Table of calculated density of states near the Fermi level, volume per atom and density for crystals of space group Pm-3m

For 10 crystals of space group Pm-3m, the density of states near the Fermi level, volume per atom and density were calculated with rev-vdW-DF2 using CP2K. The results are collected in the following table. The mean atomic mass is obtained from the composition and does not depend on the calculations.

| crystal | DOS within 0.2 eV of the Fermi level (states/eV per atom) | volume per atom (Å³) | density (g/cm³) | mean atomic mass (u) |
|---|---|---|---|---|
| Ti4C3N | 0.23 | 9.940 | 5.043 | 30.19 |
| InNi3N | 0.42 | 11.551 | 8.766 | 60.98 |
| Hf4CN3 | 0.27 | 11.703 | 13.622 | 96.00 |
| Hf4C3N | 0.18 | 12.168 | 13.033 | 95.50 |
| NbO | 0.38 | 12.517 | 7.224 | 54.45 |
| Sc3PbC | 0.52 | 18.763 | 6.267 | 70.82 |
| Lu3TlC | 0.11 | 21.271 | 11.574 | 148.26 |
| Lu3PbC | 0.43 | 21.379 | 11.559 | 148.82 |
| Y3PbC | 0.46 | 23.554 | 6.852 | 97.19 |
| La3TlC | 0.66 | 28.840 | 7.290 | 126.62 |

Crystals with a larger volume per atom tend to have a higher mean atomic mass as well, although the relation is not strict. Not every pair follows the trend, however. NbO has a larger volume per atom than Hf4CN3, with 12.517 Å³ compared with 11.703 Å³, but its mean atomic mass of 54.45 u is lower than the 96.00 u of Hf4CN3. Another exception is found for Y3PbC and Lu3TlC. Although Y3PbC has the larger volume per atom, at 23.554 Å³ against 21.271 Å³, its mean atomic mass of 97.19 u is lower than the 148.26 u obtained for Lu3TlC. At the two ends of the range in volume per atom are Ti4C3N, with 9.940 Å³, and La3TlC, with 28.840 Å³. Among the crystals in the table, 4 contain nitrogen. Their mean volume per atom is 11.340 Å³, while that of the rest is 21.054 Å³.